Calculated Poisson's ratio, transverse speed of sound and longitudinal speed of sound of crystals of three elements

In GPAW, with PBEsol+D3, the Poisson's ratio, transverse speed of sound and longitudinal speed of sound were calculated for 10 crystals of three elements, and the table reports the results.

<table>
<tr><th>crystal</th><th>Poisson's ratio</th><th>transverse speed of sound (km/s)</th><th>longitudinal speed of sound (km/s)</th></tr>
<tr><td>Cd3Te2Se (I-4m2)</td><td>0.37</td><td>1.5</td><td>3.366</td></tr>
<tr><td>In2BiAs (P-4m2)</td><td>0.34</td><td>1.6</td><td>3.261</td></tr>
<tr><td>GaIn3P4 (P-43m)</td><td>0.30</td><td>2.7</td><td>5.069</td></tr>
<tr><td>GaInP2 (P-4m2)</td><td>0.29</td><td>2.9</td><td>5.377</td></tr>
<tr><td>CsZnCl3 (cubic perovskite)</td><td>0.27</td><td>2.4</td><td>4.257</td></tr>
<tr><td>CsNa2Sb (Heusler)</td><td>0.27</td><td>1.6</td><td>2.914</td></tr>
<tr><td>Ga2AsP (P-4m2)</td><td>0.26</td><td>3.1</td><td>5.484</td></tr>
<tr><td>CsGeBr3 (cubic perovskite)</td><td>0.26</td><td>1.9</td><td>3.424</td></tr>
<tr><td>GaB3N4 (P-43m)</td><td>0.21</td><td>7.1</td><td>11.745</td></tr>
<tr><td>SiGeC6 (P-4m2)</td><td>0.16</td><td>7.5</td><td>11.853</td></tr>
</table>

The Poisson's ratio ranges from 0.16 for SiGeC6 to 0.37 for Cd3Te2Se. In general, a higher Poisson's ratio goes with a lower transverse speed of sound in this table. With a Poisson's ratio of 0.29, GaInP2 exceeds CsGeBr3 (0.26) in this respect, yet the transverse speed of sound of GaInP2, 2.9 km/s, is higher than that of CsGeBr3, 1.9 km/s. Averaged over the 3 crystals that contain indium, the Poisson's ratio comes to 0.31. For the others the mean is 0.26.